For this exercise, 14 crystals of space group Immm were calculated with r2SCAN in VASP, and the table gives their density, longitudinal speed of sound and Young's modulus.

```
crystal  density (g/cm³)  longitudinal speed of sound (km/s)  Young's modulus (GPa)
AlGa2N3              6.4                                8.83                 440.43
YSc4N5               4.6                                9.42                 374.18
Sc4InN5              5.2                                8.88                 361.49
VPt2                16.9                                5.06                 317.16
AlIn2N3              7.3                                7.13                 310.91
Y2AlN3               5.4                                7.63                 250.57
VNi2                 8.4                                6.50                 240.72
VPd2                10.3                                5.59                 215.88
Mg5Se4S              3.9                                5.84                 118.45
Sc2Se3               4.4                                4.73                  85.65
CaMg3H8              1.5                                7.49                  66.97
Y2Se3                4.7                                4.18                  66.84
Ba5Se4S              4.8                                3.86                  58.81
Sr3As2               3.4                                3.59                  31.54
```

Of the crystals in the table, YSc4N5 has the highest longitudinal speed of sound, 9.42 km/s, and Sr3As2 the lowest, 3.59 km/s. On the whole, a higher Young's modulus goes with a higher longitudinal speed of sound in this table. Check VPt2 and CaMg3H8 for yourself. VPt2 has the higher Young's modulus (317.16 GPa, against 66.97 GPa for CaMg3H8), yet its longitudinal speed of sound (5.06 km/s) is lower than that of CaMg3H8 (7.49 km/s). In the series VNi2 6.50 km/s, VPd2 5.59 km/s, VPt2 5.06 km/s, only one element changes, and the longitudinal speed of sound decreases every time it is replaced by the next heavier one.